Numerical results for crystals that contain nitrogen: volume per atom and density

Listed below are 9 crystals that contain nitrogen with their volume per atom and density, calculated in VASP at the PBE level. Unlike the other columns, the mean atomic mass comes directly from the formula.

```
crystal    structure  volume per atom (Å³)  mean atomic mass (u)  density (g/cm³)
HfAl3N4       I4/mmm                  9.59                    39              6.8
ZrWN2           R-3m                 11.09                    76             11.3
ZnSnN2      I4_1/amd                 11.74                    53              7.5
ScAl2N3         P3m1                 12.04                    23              3.2
Ge3N           Pm-3n                 16.23                    58              5.9
Ga2N     cubic Laves                 17.24                    51              4.9
AlN              P-1                 17.83                    20              1.9
Na2N       CdI2 type                 20.44                    20              1.6
Rb3N2         P4/mmm                 44.98                    57              2.1
```

Rb3N2 shows the largest volume per atom in the table, 44.98 Å³. The smallest volume per atom, 9.59 Å³, belongs to HfAl3N4. In most cases, a larger volume per atom goes with a lower density. Compared with HfAl3N4, ZrWN2 has a larger volume per atom (11.09 Å³ against 9.59 Å³) but a density that is higher (11.3 g/cm³ against 6.8 g/cm³). This pair runs against the tendency. The comparison of ZrWN2 and HfAl3N4 is decided by atomic mass. The atoms of ZrWN2 average 76 u, those of HfAl3N4 39 u. Divided by the volume per atom, this still gives ZrWN2 the higher density, although its volume per atom is larger.